This table covers 15 titanium-doped crystals. Their distance to the site's neighbours, density of states near the Fermi level and change in volume per atom come from PBEsol calculations run in Quantum ESPRESSO.

| crystal | crystal structure | defect | mean distance to neighbours (Å) | DOS within 0.4 eV of the Fermi level (states/eV per atom) | change in volume (%) |
|---|---|---|---|---|---|
| Sc | hcp | Ti-doped, cell of 36 atoms | 3.1519 | 1.7 | -1.0 |
| Zr | hcp | Ti-doped, cell of 36 atoms | 3.1239 | 1.2 | -0.7 |
| HfMo2 | cubic Laves | Ti-doped, cell of 24 atoms | 3.1215 | 0.6 | -0.8 |
| TaCd3 | P4/mmm | Ti-doped, +0.5% biaxial strain in the (001) plane, cell of 32 atoms | 2.9803 | 0.4 | 0.0 |
| MgZn2 | cubic Laves | Ti-doped, cell of 24 atoms | 2.9668 | 0.3 | -1.5 |
| ScAu2 | I4/mmm | Ti-doped, cell of 27 atoms | 2.8331 | 0.4 | -0.9 |
| Mo | bcc | Ti-doped, cell of 32 atoms | 2.7196 | 0.6 | -0.1 |
| MnB2 | P6/mmm | Ti-doped, cell of 24 atoms | 2.2842 | 0.3 | 1.6 |
| ZrN | rock salt | Ti-doped, cell of 32 atoms | 2.2216 | 0.3 | -1.2 |
| HfNbC2 | R-3m | Ti-doped, cell of 28 atoms | 2.2171 | 0.3 | -0.5 |
| NbN | WC type | Ti-doped, cell of 36 atoms | 2.2007 | 0.2 | -0.6 |
| TaNbC2 | P3m1 | Ti-doped, cell of 48 atoms | 2.1982 | 0.3 | -0.3 |
| ScN | rock salt | Ti-doped, cell of 32 atoms | 2.1490 | 0.1 | -1.4 |
| MoN | P6_3/mmc | Ti-doped, cell of 32 atoms | 2.1158 | 0.4 | -0.4 |
| VAlC2 | P3m1 | Ti-doped, cell of 32 atoms | 2.0966 | 0.3 | 0.9 |

Where the distance to the site's neighbours is larger, the density of states near the Fermi level is usually higher too. Ti-doped MgZn2 and Ti-doped MoN run against this tendency: Ti-doped MgZn2 has the larger distance to the site's neighbours (2.9668 Å against 2.1158 Å), yet its density of states near the Fermi level is lower, 0.3 states/eV per atom against 0.4 states/eV per atom. The comparison of Ti-doped NbN with Ti-doped VAlC2 gives one more exception. Although Ti-doped NbN has the larger distance to the site's neighbours (2.2007 Å against 2.0966 Å), its density of states near the Fermi level is lower than that of Ti-doped VAlC2 (0.2 states/eV per atom against 0.3 states/eV per atom). With almost equal distances to the site's neighbours of 3.1519 Å and 3.1215 Å, the crystals Ti-doped Sc and Ti-doped HfMo2 still differ in density of states near the Fermi level, at 1.7 states/eV per atom and 0.6 states/eV per atom.